For 9 films that contain oxygen we have calculated the band gap, net spin moment per atom and work function with r2SCAN, and the runs were done in VASP. The results are tabulated below. The geometries used here come from an earlier relaxation with PBE.

| crystal | crystal structure | film | band gap (eV) | net moment per atom (μB) | work function (eV) |
|---|---|---|---|---|---|
| TiVO4(010) | Cmmm | 9.9 Å | 0.000 | 0.167 | 5.8 |
| MoGeO4(010) | Cmmm | 10.1 Å | 0.000 | 0.275 | 5.3 |
| SrMnPbO4(001) | – | 12 Å, Pb at the surface | 0.000 | 0.428 | 4.5 |
| NbVO4(100) | I-4m2 | 5.8 Å | 0.000 | 0.271 | 4.2 |
| Sr2CrO4(001) | I4/mmm | 12.7 Å | 0.000 | 0.286 | 3.2 |
| GdO(110) | zinc blende | 5.7 Å | 0.000 | 3.667 | 3.0 |
| Na2CuO2(010) | Immm | 4.5 Å | 0.000 | 0.200 | 2.8 |
| NaRuO2(11-20) | R-3m | 4.7 Å | 0.000 | 0.250 | 2.8 |
| PrH3O3(0001) | P6_3/m | 3.7 Å | 0.000 | 0.286 | 2.8 |

Of the crystals listed, GdO(110) has the largest net spin moment per atom, at 3.667 μB, whilst TiVO4(010) has the smallest, at 0.167 μB. Net spin moment per atom and work function do not appear to be connected in any clear way across these crystals.